The density, density of states near the Fermi level, mean nearest-neighbour distance and Fermi velocity in this table rest on calculations with LDA in SIESTA 5.4.2 and cover 14 crystals that contain aluminium.

\begin{tabular}{lrrrr}
\hline
crystal & density (g/cm³) & DOS within 0.2 eV of the Fermi level (states/eV per atom) & mean nearest-neighbour distance (Å) & mean Fermi velocity (×10⁵ m/s) \\
\hline
TiAlNi2 (Heusler) & 6.66 & 0.835 & 2.50 & 2.91 \\
Al2CoIr (Heusler) & 10.44 & 0.421 & 2.51 & 3.54 \\
Al2CoRu (P4/mmm) & 7.39 & 0.572 & 2.48 & 3.79 \\
HfAlPd2 (Heusler) & 11.12 & 0.577 & 2.73 & 4.69 \\
TiAlCu2 (Heusler) & 6.54 & 0.414 & 2.55 & 5.03 \\
ScAlCu2 (Heusler) & 5.98 & 0.373 & 2.62 & 5.71 \\
AlMo (R-3m) & 6.79 & 0.625 & 2.75 & 6.09 \\
GaAlAs2 (R-3m) & 5.56 & 0.494 & 2.63 & 7.35 \\
Al2Ni (Immm) & 4.89 & 0.262 & 2.50 & 7.71 \\
Al2CuAg (P-6m2) & 6.55 & 0.310 & 2.59 & 8.17 \\
LiAl2Cu (Heusler) & 3.96 & 0.210 & 2.57 & 8.90 \\
LiAl2Ni (Heusler) & 4.12 & 0.243 & 2.50 & 9.44 \\
AlBC (P-6m2) & 2.95 & 0.186 & 1.94 & 10.00 \\
Al2Pb (CdI2 type) & 6.67 & 0.465 & 2.92 & 12.29 \\
\hline
\end{tabular}

TiAlNi2 shows the highest density of states near the Fermi level in the table, at 0.835 states/eV per atom, while AlBC shows the lowest density of states near the Fermi level, at 0.186 states/eV per atom. As a rule, the density is higher where the density of states near the Fermi level is higher, with some exceptions. Against the trend, the density of TiAlNi2 is lower than that of Al2CoIr, 6.66 g/cm³ against 10.44 g/cm³, although its density of states near the Fermi level is higher, 0.835 states/eV per atom against 0.421 states/eV per atom. GaAlAs2 and Al2CuAg also break the tendency. The density of states near the Fermi level of GaAlAs2 is higher (0.494 states/eV per atom against 0.310 states/eV per atom), but its density is lower, at 5.56 g/cm³ against 6.55 g/cm³. With densities of states near the Fermi level of 0.572 states/eV per atom and 0.577 states/eV per atom, Al2CoRu and HfAlPd2 are close in density of states near the Fermi level. Their densities, 7.39 g/cm³ and 11.12 g/cm³, are not.